**Minimum direct gap and density across crystals that contain magnesium**

The table below lists 17 crystals that contain magnesium with their minimum direct gap and density, all calculated with PBE in GPAW 26.7.0.

```
crystal     structure  minimum direct gap (eV)  density (g/cm³)
Mg3CdF8          C2/m                     5.16            3.758
BaMgC2O6         R-3c                     4.53            3.671
Ba2MgCl6        P-3m1                     4.27            3.178
MgZrTa2O8          Cm                     3.34            6.441
MgB2C2          P-3m1                     2.84            3.111
MgGeN2         Pna2_1                     2.68            4.272
MgSn2PbO6          R3                     2.26            7.028
Mg2SnO4        spinel                     1.97            4.725
Mg2Zn2SeS3         Pm                     1.96            3.275
MgZn2CdS4          Pm                     1.85            3.691
MgZnSe2          Cmmm                     1.79            3.881
LiMgP          P4/nmm                     1.77            1.816
Mg3P2            Ia-3                     1.61            2.044
BaMgHfTiO6      F-43m                     1.44            6.058
MgZn2O3        P6_3mc                     1.34            4.572
MgZnPI           P3m1                     0.85            3.492
CaMg2BiAs        P3m1                     0.50            4.563
```

For the density, the two extremes are MgSn2PbO6, at 7.028 g/cm³, and LiMgP, at 1.816 g/cm³. If we compare the minimum direct gap with the density, no consistent pattern appears for these crystals. Averaged over the 6 crystals that contain oxygen, the density is 5.416 g/cm³, compared with 3.371 g/cm³ for the remaining crystals.